Volume per atom and band gap of crystals of space group Immm that contain oxygen

Shown below are 12 crystals of space group Immm that contain oxygen with their volume per atom and band gap. All values were calculated with r2SCAN using VASP.

```
crystal    volume per atom (Å³)  band gap (eV)
Ca2MgO3                  12.414           4.73
TaNbO5                   13.838           2.27
Ir3WO8                   11.006           0.00
W3SiO8                   10.207           0.00
Y2TaP3O                  19.807           0.00
ZrHf3O8                  12.517           4.30
HfSi2SnO8                 9.986           3.40
TiSi2GeO8                 8.843           2.14
Ba2CuO3                  17.024           0.00
TiTa2NbO8                11.515           0.00
Sr3Cd2O5                 16.203           0.24
TaNbAl2O8                10.318           2.03
```

There is no obvious connection here between the band gap and the volume per atom. On average, the volume per atom is 9.679 Å³ for the 3 crystals that contain silicon and 13.849 Å³ for the rest. The largest volume per atom in the table belongs to Y2TaP3O (19.807 Å³), the smallest to TiSi2GeO8 (8.843 Å³).

Calculations of this kind do not show whether all of these crystals can be made, and some of them exist only on paper.